**Log entry, crystals with the wurtzite structure: band gaps**

Below are calculated band gaps for 14 crystals with the wurtzite structure. The method throughout is LDA, and the code is FLEUR. The atomic positions and cell shapes used here were obtained earlier with PBE. We list the mean atomic mass for reference only, since it comes from the formula and not from the calculations.

```
crystal  band gap (eV)  mean atomic mass (u)
AlN                4.1                 20.49
GaN                1.7                 41.87
AlAs               1.6                 50.95
GaP                1.1                 50.35
ZnSe               0.9                 72.18
ZnTe               0.9                 96.49
SnC                0.8                 65.36
CuCl               0.4                 49.50
SiGe               0.3                 50.36
GeSn               0.0                 95.67
GaSb               0.0                 95.74
NbN                0.0                 53.46
GaAs               0.0                 72.32
PtSi               0.0                111.58
```

The mean atomic mass and the band gap mostly move in opposite directions here, with a few crystals out of step. An exception to watch for is ZnTe. Its mean atomic mass of 96.49 u is above the 53.46 u of NbN, and still its band gap (0.9 eV) is larger than that of NbN (0.0 eV). The 3 crystals that contain nitrogen have a mean band gap of 1.9 eV. The others average 0.5 eV.